Below are calculated values of the effective hole mass, minimum optical phonon frequency and volume per atom for 12 crystals of three elements. The method is PBE+D3(BJ), and the program is VASP 6.6.1.

```
crystal,structure,hole mass (mₑ),min. optical phonon at Γ (cm⁻¹),volume per atom (Å³)
MoTeSe,R3m,1.054,138.4,21.755
BaSiN2,R3m,1.721,119.2,15.724
NbBiC2,R3m,0.607,65.7,18.340
Hf3SeS5,R3,0.623,56.0,22.025
HfI2F2,Cmmm,0.757,37.6,30.924
Zr2SeS3,P3m1,0.295,31.6,22.426
Hf3TiS8,P2/m,0.593,31.6,20.697
TiPbI6,R3,0.658,27.9,38.312
Al2SeS,P3m1,0.521,23.0,22.934
GaInS2,P6_3mc,0.309,21.2,23.797
Sr2I3Br,P3m1,0.762,19.8,42.407
Ag4I3Cl,P3m1,0.647,18.1,29.336
```

Most crystals with a larger volume per atom have a lower minimum optical phonon frequency. The rule is not strict. HfI2F2 and Al2SeS go against this tendency. The volume per atom of HfI2F2 is larger, 30.924 Å³ against 22.934 Å³. Yet its minimum optical phonon frequency is higher, 37.6 cm⁻¹ against 23.0 cm⁻¹. The mean minimum optical phonon frequency is 25.9 cm⁻¹ for the 4 crystals that contain iodine. It is 60.8 cm⁻¹ for the remaining crystals. MoTeSe and Hf3SeS5 have nearly the same volume per atom, 21.755 Å³ and 22.025 Å³. Their minimum optical phonon frequency differs clearly, 138.4 cm⁻¹ against 56.0 cm⁻¹. At the top of the range in minimum optical phonon frequency stands MoTeSe, with 138.4 cm⁻¹. At the bottom stands Ag4I3Cl, with 18.1 cm⁻¹.